### Crystals that contain rubidium: Debye temperature and longitudinal speed of sound

We report the Debye temperature and longitudinal speed of sound of 18 crystals that contain rubidium, calculated at the PET-OMat-S+D3(BJ) level with UPET.

```
crystal,structure,elastic Debye temperature (K),longitudinal speed of sound (km/s)
RbKMn2F6,Fm-3m,377.8,5.2
RbCdP,P4/nmm,210.5,3.3
CsRbMgSe2,P-4m2,162.6,3.2
RbMgSb,P4/nmm,192.5,3.3
RbMnF3,cubic perovskite,357.3,4.9
Rb2Au2I3Cl3,P1,82.9,1.7
CsRbPb2Cl6,Pmn2_1,142.0,2.5
CsRbK2Se6,Cm,155.6,2.7
Rb2SnBr6,Fm-3m,130.3,2.4
RbKSe3,Cm,167.8,2.8
RbKLa2S4,C2/m,266.5,4.3
Rb2Au2ICl5,P1,112.3,2.1
RbKLa2Se4,C2/m,216.7,3.6
Rb2ICl,P4/mmm,141.8,2.6
CsRbPb2I6,Pmn2_1,106.9,2.1
Rb4PdPtC4,C2/m,215.6,3.6
RbKIBr,P4/mmm,133.9,2.6
RbIn2AgBr8,P-1,144.2,2.7
```

Crystals with a higher longitudinal speed of sound tend to have a higher Debye temperature as well. This does not hold for RbKIBr and CsRbPb2Cl6: RbKIBr has the higher longitudinal speed of sound (2.6 km/s against 2.5 km/s), but its Debye temperature is lower (133.9 K against 142.0 K).